Calculated mean nearest-neighbour distance, density of states near the Fermi level and density for 9 crystals that contain molybdenum. Method revPBE, program unnamed. Mean atomic mass: taken from the formula, not computed.

```
crystal          mean nearest-neighbour distance (Å)  DOS within 0.2 eV of the Fermi level (states/eV per atom)  density (g/cm³)  mean atomic mass (u)
Au7Mo (Im-3m)                                  2.886                                                       0.42           16.545                 184.3
NbWMo (P3m1)                                   2.781                                                       0.50           12.334                 124.2
NbRuMo (P3m1)                                  2.726                                                       1.29            9.995                  96.6
NbCrMo (P3m1)                                  2.694                                                       0.62            8.672                  80.3
NbAlMo (P3m1)                                  2.750                                                       0.53            7.152                  71.9
MoP (WC type)                                  2.468                                                       0.41            7.183                  63.5
WMoS6 (P4/mmm)                                 2.348                                                       0.68            3.764                  59.0
CrMoC2 (P4/mmm)                                2.124                                                       0.47            7.251                  43.0
MoO2 (rutile)                                  2.024                                                       0.26            6.009                  42.6
```

The largest mean nearest-neighbour distance belongs to Au7Mo (2.886 Å) and the smallest to MoO2 (2.024 Å). Crystals with a higher mean atomic mass mostly have a larger mean nearest-neighbour distance as well. Exception: NbRuMo has the higher mean atomic mass (96.6 u vs 71.9 u for NbAlMo), but its mean nearest-neighbour distance is smaller (2.726 Å vs 2.750 Å).